Calculated maximum gap near the Fermi level and maximum atomic spin moment for point defects in crystals that contain silicon

For 9 point defects in crystals that contain silicon, the maximum gap near the Fermi level and maximum atomic spin moment were calculated with PW91 in SIESTA 5.4.2 and are given in the table. Prior to these calculations, the structures had been relaxed with PBEsol.

```json
[
  {"crystal": "SiGe3N4O2", "crystal structure": "P1", "defect": "Ge vacancy (site 3 of 3), cell of 29 atoms", "max. gap near the Fermi level (eV)": 2.3, "max. spin moment of an atom (μB)": 0.95},
  {"crystal": "LiSiBO4", "crystal structure": "I-4", "defect": "Si vacancy, cell of 34 atoms", "max. gap near the Fermi level (eV)": 5.2, "max. spin moment of an atom (μB)": 0.82},
  {"crystal": "SiO2", "crystal structure": "Ima2", "defect": "4.17% N", "max. gap near the Fermi level (eV)": 4.7, "max. spin moment of an atom (μB)": 0.70},
  {"crystal": "ZrHfSi2O8", "crystal structure": "I-4", "defect": "N-doped, cell of 24 atoms", "max. gap near the Fermi level (eV)": 2.6, "max. spin moment of an atom (μB)": 0.64},
  {"crystal": "TiSi3O8", "crystal structure": "Immm", "defect": "As-doped, cell of 36 atoms", "max. gap near the Fermi level (eV)": 0.6, "max. spin moment of an atom (μB)": 0.63},
  {"crystal": "Si3Ge3N8", "crystal structure": "R3", "defect": "C-doped, cell of 28 atoms", "max. gap near the Fermi level (eV)": 1.4, "max. spin moment of an atom (μB)": 0.63},
  {"crystal": "Ge2SiN4", "crystal structure": "Cc", "defect": "N interstitial, cell of 29 atoms", "max. gap near the Fermi level (eV)": 0.9, "max. spin moment of an atom (μB)": 0.39},
  {"crystal": "Si3N4", "crystal structure": "P6_3/m", "defect": "N vacancy (site 2 of 2), cell of 27 atoms", "max. gap near the Fermi level (eV)": 2.2, "max. spin moment of an atom (μB)": 0.20},
  {"crystal": "Si2GeSnO8", "crystal structure": "Cmmm", "defect": "Bi-doped, cell of 48 atoms", "max. gap near the Fermi level (eV)": 0.9, "max. spin moment of an atom (μB)": 0.18}
]
```

The maximum gap near the Fermi level ranges from 0.6 eV for As-doped TiSi3O8 to 5.2 eV for the Si vacancy in LiSiBO4. Where the maximum atomic spin moment is larger, the maximum gap near the Fermi level is usually larger too.

This does not hold for As-doped TiSi3O8 and the N vacancy in Si3N4. The maximum atomic spin moment of As-doped TiSi3O8 is larger, 0.63 μB against 0.20 μB, while its maximum gap near the Fermi level is smaller, 0.6 eV against 2.2 eV. The Ge vacancy in SiGe3N4O2 is also an exception. Although a larger maximum atomic spin moment is recorded for the Ge vacancy in SiGe3N4O2 than for SiO2 with 4.17% N (0.95 μB vs. 0.70 μB), a smaller maximum gap near the Fermi level is obtained for it (2.3 eV vs. 4.7 eV). A similar maximum atomic spin moment does not imply a similar maximum gap near the Fermi level: N-doped ZrHfSi2O8 and As-doped TiSi3O8 have 0.64 μB and 0.63 μB but 2.6 eV and 0.6 eV. A mean maximum gap near the Fermi level of 1.4 eV is found for the 4 crystals that contain germanium, compared with 3.1 eV for the rest.